## Mean nearest-neighbour distance and lattice parameter c of crystals with the hcp structure

VASP 6.6.1 calculations with optB88-vdW supplied the mean nearest-neighbour distance and lattice parameter c of the 14 crystals with the hcp structure tabulated below.

```
crystal	mean nearest-neighbour distance (Å)	c (Å)
Os	2.701	4.360
Tc	2.711	4.391
Ir	2.743	4.465
Re	2.758	4.484
Mo	2.758	4.891
Pd	2.762	4.641
Pt	2.766	4.790
Ag	2.902	4.828
Li	3.041	4.983
Zr	3.178	5.159
Sb	3.341	5.348
Lu	3.355	5.382
Sn	3.359	5.401
La	3.719	6.060
```

Of the crystals listed, La has the largest lattice parameter c, 6.060 Å, and Os the smallest, 4.360 Å. Crystals with a larger mean nearest-neighbour distance tend to have a larger lattice parameter c as well. Against the trend, Pt combines a larger mean nearest-neighbour distance than Mo (2.766 Å versus 2.758 Å) with a smaller lattice parameter c (4.790 Å versus 4.891 Å).